Calculations with SevenNet-0 in SevenNet gave the Young's modulus and lattice parameter a of 7 crystals with the hcp structure. These values are collected in the table.

| crystal | Young's modulus (GPa) | a (Å) |
|---|---|---|
| Ni | 227 | 2.4769 |
| Fe | 184 | 2.4670 |
| Co | 153 | 2.4905 |
| Pt | 128 | 2.8182 |
| Pd | 120 | 2.7980 |
| Al | 60 | 2.8456 |
| Ti | 26 | 2.9252 |

In most pairs of crystals, the one with the larger lattice parameter a has the lower Young's modulus. Check Ni and Fe for yourself. Ni has the larger lattice parameter a (2.4769 Å, against 2.4670 Å for Fe), yet its Young's modulus (227 GPa) is higher than that of Fe (184 GPa). Ti has the largest lattice parameter a in the table, at 2.9252 Å. Fe has the smallest, at 2.4670 Å.